**Crystals of space group Amm2: calculated formation energy and volume per atom**

The table below lists the formation energy and volume per atom of 10 crystals of space group Amm2, calculated at the PET-MAD-S 1.6+D3(BJ) level with UPET. The mean atomic mass requires no calculation, as it is fixed by the chemical formula.

| crystal | formation energy (eV/atom) | mean atomic mass (u) | volume per atom (Å³) |
|---|---|---|---|
| GaInAs2 | −0.39 | 83.6 | 25.132 |
| Al4SbP3 | −0.52 | 40.3 | 22.276 |
| Al2B4AsN5 | −0.36 | 20.2 | 13.052 |
| AlB3N4 | −1.17 | 14.4 | 6.957 |
| AlB5N6 | −1.16 | 13.8 | 10.329 |
| In4SbP3 | −0.27 | 84.2 | 27.449 |
| Hg4Te2SeS | −0.20 | 146.1 | 31.013 |
| Ga4AsP3 | −0.49 | 55.8 | 20.527 |
| Zn4Te2SeS | −0.71 | 78.5 | 24.260 |
| TiMoN2F4 | −2.14 | 31.0 | 14.506 |

The volume per atom and the mean atomic mass tend to increase together, so that crystals whose volume per atom is larger mostly show a higher mean atomic mass. For Al4SbP3 and Ga4AsP3 the tendency does not hold. With 22.276 Å³, the volume per atom of Al4SbP3 is larger than the 20.527 Å³ of Ga4AsP3, yet its mean atomic mass, 40.3 u, is lower than 55.8 u. The largest volume per atom in the table is found for Hg4Te2SeS, at 31.013 Å³, and the smallest for AlB3N4, at 6.957 Å³. A mean volume per atom of 11.211 Å³ is found for the 4 crystals that contain nitrogen, against 25.110 Å³ for the remaining crystals.